Listed below are 9 crystals of three elements with their Fermi velocity, degree of spin polarisation near the Fermi level, volume per atom and maximum atomic spin moment. All values were computed with PBEsol using VASP.

| crystal | structure | mean Fermi velocity (×10⁵ m/s) | degree of spin polarisation (%) | volume per atom (Å³) | max. spin moment of an atom (μB) |
|---|---|---|---|---|---|
| V2FeRu | P4/mmm | 2.2 | 44.6 | 12.3 | 1.3 |
| TbZn2In | Heusler | 1.3 | 82.1 | 19.3 | 5.7 |
| AlFe2Ir | P4/mmm | 2.1 | 4.0 | 12.3 | 1.9 |
| MnZnS2 | P-6m2 | 2.2 | 0.4 | 19.4 | 4.3 |
| Fe2AsBr | P-6m2 | 2.1 | 49.8 | 16.4 | 1.9 |
| CoNi2Cu | C2/m | 2.6 | 67.8 | 10.6 | 1.7 |
| MnGa2Si | Heusler | 3.9 | 64.0 | 15.2 | 3.2 |
| MnRu2Ge | Heusler | 3.0 | 93.3 | 13.0 | 2.9 |
| CaCrO2 | P4/mmm | 2.3 | 54.8 | 11.7 | 2.5 |

A larger volume per atom generally goes with a larger maximum atomic spin moment. Fe2AsBr and MnRu2Ge depart from this. Fe2AsBr has the larger volume per atom (16.4 Å³ against 13.0 Å³), yet its maximum atomic spin moment is smaller (1.9 μB against 2.9 μB). Dividing the table by whether the crystals contain iron gives 3 crystals with a mean maximum atomic spin moment of 1.7 μB and a remainder with a mean of 3.4 μB.